Bulk modulus and Young's modulus for a set of crystals that contain scandium

For each of 19 crystals that contain scandium, the table lists the bulk modulus and Young's modulus. These are computed values, obtained with PBEsol as implemented in SIESTA.

```
crystal,structure,bulk modulus (GPa),Young's modulus (GPa)
LiScSn,half-Heusler,54.7,82.4
ScAlN2,R-3m,232.3,406.1
ScAgS2,P3m1,84.0,41.0
Sc3BiO6,R3,155.8,177.9
ScInO3,R3m,162.9,155.1
Sc2CdO4,spinel,151.0,152.9
ScInN2,R-3m,191.1,278.3
ScZn2Ni,Heusler,136.6,125.4
ScInN2,P-4m2,138.0,116.8
ScRu,CsCl type,161.3,161.2
ScBi,rock salt,65.9,87.1
ScN,P6_3/mmc,170.3,185.5
Sc2AlGaO6,R3,185.2,224.8
YScN2,P4/mmm,182.0,335.4
ScInO3,R32,170.8,178.8
Sc3TlC,Pm-3m,103.5,205.3
Sc5InN6,P4/mmm,204.3,360.3
YScInN3,I4mm,173.9,270.8
ScF3,ReO3 type,95.6,109.3
```

Crystals with a higher bulk modulus mostly have a higher Young's modulus as well. Compare ScInO3 (R3m) with Sc3TlC. The bulk modulus of ScInO3 (R3m) is higher (162.9 GPa against 103.5 GPa), while its Young's modulus is lower (155.1 GPa against 205.3 GPa), contrary to the tendency. The highest bulk modulus in the table belongs to ScAlN2, at 232.3 GPa. The lowest belongs to LiScSn, at 54.7 GPa. Averaged over the 7 crystals that contain nitrogen, the bulk modulus is 184.6 GPa. The remaining crystals give a mean of 127.3 GPa.